# Density of states near the Fermi level and work function of films that contain titanium from calculation

Listed below are 6 films that contain titanium, each with its density of states near the Fermi level and work function as calculated with optB88-vdW in VASP. Structural relaxation preceded these calculations and was done with PBE.

\begin{tabular}{lrrrr}
\hline
crystal & crystal structure & film & DOS within 0.2 eV of the Fermi level (states/eV per atom) & work function (eV) \\
\hline
HfTiSi2(010) & Pmc2\_1 & 15.4 Å & 0.61 & 4.173 \\
TiPdSi2(100) & Pmn2\_1 & 3.9 Å & 0.83 & 4.698 \\
ZrTiSi2(100) & Pmn2\_1 & 3.7 Å & 0.78 & 4.228 \\
TiTaAlC(11-20) & R3m & 4.6 Å & 0.62 & 4.057 \\
Ti2CN(11-20) & P-3m1 & 9.0 Å & 0.61 & 3.789 \\
Ti2ZnSi(110) & Pmmm & 9.0 Å & 1.08 & 4.701 \\
\hline
\end{tabular}

Similar in work function (4.698 eV and 4.701 eV), the crystals TiPdSi2(100) and Ti2ZnSi(110) nonetheless differ markedly in density of states near the Fermi level, at 0.83 states/eV per atom and 1.08 states/eV per atom. Where the work function is larger, the density of states near the Fermi level is usually higher too. One exception is HfTiSi2(010): its work function is larger than that of TiTaAlC(11-20) (4.173 eV against 4.057 eV), yet its density of states near the Fermi level, 0.61 states/eV per atom, is lower than that of TiTaAlC(11-20), 0.62 states/eV per atom.